Results for crystals that contain gallium: static permittivity and bulk modulus

Here we summarize PBE calculations in VASP of the static permittivity and bulk modulus for 7 crystals that contain gallium.

| crystal | structure | static relative permittivity | bulk modulus (GPa) |
|---|---|---|---|
| Sc3Al2GaN6 | C2/m | 39 | 213.1 |
| La2AlGaO6 | R-3 | 34 | 170.6 |
| YAl2GaO6 | R3 | 16 | 175.6 |
| AlGa3O6 | R3 | 15 | 205.2 |
| AlGaInP3 | Cm | 13 | 72.4 |
| AlGaAg2O4 | P-3m1 | 11 | 145.1 |
| Al5GaAsP5 | Pmm2 | 11 | 79.1 |

On the whole, a higher bulk modulus goes with a higher static permittivity, but not in every case. Compare AlGa3O6 and La2AlGaO6. The bulk modulus is higher for AlGa3O6 (205.2 GPa against 170.6 GPa), but the static permittivity of AlGa3O6 is lower (15 against 34), contrary to the trend.